Crystals of space group Cmmm: band gaps

For 8 crystals of space group Cmmm I calculated the band gaps with HSE06@PBE, using GPAW, and collected the results below. Structures: relaxed earlier with PBEsol, then used as they were. The mean atomic mass is simply taken from each formula and isn't part of the calculated results.

<table>
<tr><th>crystal</th><th>band gap (eV)</th><th>mean atomic mass (u)</th></tr>
<tr><td>TlBiCl4</td><td>2.370</td><td>92.5</td></tr>
<tr><td>MgTa2O6</td><td>4.465</td><td>53.6</td></tr>
<tr><td>CaHgF4</td><td>4.552</td><td>52.8</td></tr>
<tr><td>NaLiTa2O6</td><td>4.154</td><td>48.8</td></tr>
<tr><td>Y3AlN4</td><td>1.555</td><td>43.7</td></tr>
<tr><td>CaCdF4</td><td>6.569</td><td>38.1</td></tr>
<tr><td>CaZnF4</td><td>7.472</td><td>30.2</td></tr>
<tr><td>Li6ICl5</td><td>6.633</td><td>28.8</td></tr>
</table>

CaZnF4 has the largest band gap in the table at 7.472 eV, and Y3AlN4 the smallest at 1.555 eV. Crystals with a larger band gap mostly have a lower mean atomic mass, though not in every case.

MgTa2O6 and Y3AlN4 go against this. MgTa2O6 has the larger band gap of the two (4.465 eV against 1.555 eV), yet its mean atomic mass is higher: 53.6 u against 43.7 u. Down one group: CaZnF4 7.472 eV, CaCdF4 6.569 eV, CaHgF4 4.552 eV. The band gap decreases at each step.